### Crystals that contain tantalum: computed elastic constant C44, Poisson's ratio, c-axis Drude plasma energy and elastic constant C12

We look at 13 crystals that contain tantalum in this table. The elastic constant C44, Poisson's ratio, c-axis Drude plasma energy and elastic constant C12 were calculated with r2SCAN, using the unnamed plane-wave code.

```
crystal	structure	C44 (GPa)	Poisson's ratio	c-axis Drude plasma energy (eV)	C12 (GPa)
Ta3GaRu2	P4/mmm	67.64	0.33	2.612	111
Ta3Ru2W	P4/mmm	97.78	0.34	2.865	242
TaVMoP3	P3m1	189.22	0.23	2.958	101
TaNbC	P-3m1	113.06	0.28	3.571	161
TaMo2C2N	P-3m1	127.39	0.31	4.239	202
TaN	NiAs type	232.04	0.23	4.517	241
TaAl2Ru3	P4/mmm	110.05	0.27	4.708	140
Ta2WN3	P-62m	162.64	0.31	5.378	266
Ta2CuRu	I4/mmm	108.87	0.38	5.535	231
TaNbN	P3m1	111.54	0.31	6.855	130
TaRhRu2	P4/mmm	206.94	0.29	6.939	235
TaW2Mo	P4mm	111.99	0.30	7.120	178
TaVW2	P4/mmm	57.32	0.38	7.696	229
```

In this table, the elastic constant C12 and the c-axis Drude plasma energy show no clear relation. Compare Ta2CuRu with TaVW2. The elastic constant C12 is almost equal (231 GPa and 229 GPa). The c-axis Drude plasma energy is not: 5.535 eV for Ta2CuRu, 7.696 eV for TaVW2. The c-axis Drude plasma energy spans a range from 2.612 eV for Ta3GaRu2 to 7.696 eV for TaVW2.